The table below lists the calculated degree of spin polarisation near the Fermi level, volume per atom and net spin moment per atom of 11 crystals that contain neodymium. All values were obtained with PBEsol in VASP.

```
crystal                    degree of spin polarisation (%)  volume per atom (Å³)  net moment per atom (μB)
NdFeS3 (cubic perovskite)                             37.2                  18.1                      1.19
NdAuPb (P-3m1)                                        64.8                  26.8                      1.25
NdNi3C (Pm-3m)                                        65.2                  12.5                      0.48
NdAl2Ni (Cmcm)                                        71.7                  18.2                      0.91
NdVO3 (cubic perovskite)                              73.9                  11.0                      0.71
Nd2MgCu2 (P4/mbm)                                     78.1                  22.2                      1.48
NaNdTa2O6 (Fm-3m)                                     80.3                  12.6                      0.36
NdFePO (P4/nmm)                                       82.3                  14.5                      0.71
NdCd (CsCl type)                                      86.4                  27.5                      1.90
Na2NdBiSb (P4/nmm)                                    91.1                  29.2                      0.71
Nd2CuO4 (I4/mmm)                                      95.4                  12.7                      0.81
```

At the upper end of the volume per atom column stands Na2NdBiSb with 29.2 Å³. At the lower end stands NdVO3 with 11.0 Å³. The volume per atom and the net spin moment per atom tend to rise together: a larger volume per atom usually comes with a larger net spin moment per atom. Not every pair follows the rule. For Na2NdBiSb the volume per atom is 29.2 Å³ and for NdFeS3 it is 18.1 Å³, yet the net spin moment per atom of Na2NdBiSb (0.71 μB) is smaller than that of NdFeS3 (1.19 μB).